Here we have calculated the maximum atomic spin moment, mean nearest-neighbour distance and density of states near the Fermi level for 6 crystals that contain cobalt, using HSEsol as the method and the unnamed code as the program, and collected the results in a table.

```
crystal    structure  max. spin moment of an atom (μB)  mean nearest-neighbour distance (Å)  DOS within 0.2 eV of the Fermi level (states/eV per atom)
Fe2CoSn        F-43m                             3.144                               2.5903                                                      0.721
Co3Pt     Cu3Au type                             2.165                               2.5817                                                      0.319
ZrCo       CsCl type                             1.713                               2.7759                                                      0.366
CoSi       CsCl type                             1.064                               2.3706                                                      0.086
Fe2CoPt5      I4/mmm                             3.701                               2.6969                                                      0.268
VCo        CsCl type                             1.809                               2.4876                                                      0.247
```

There is a clear trend between the density of states near the Fermi level and the mean nearest-neighbour distance. On the whole, the crystals with a higher density of states near the Fermi level also show a larger mean nearest-neighbour distance. The comparison of Fe2CoSn with ZrCo goes against the trend. Although Fe2CoSn has the higher density of states near the Fermi level of the two, 0.721 states/eV per atom rather than 0.366 states/eV per atom, its mean nearest-neighbour distance is smaller: 2.5903 Å against 2.7759 Å.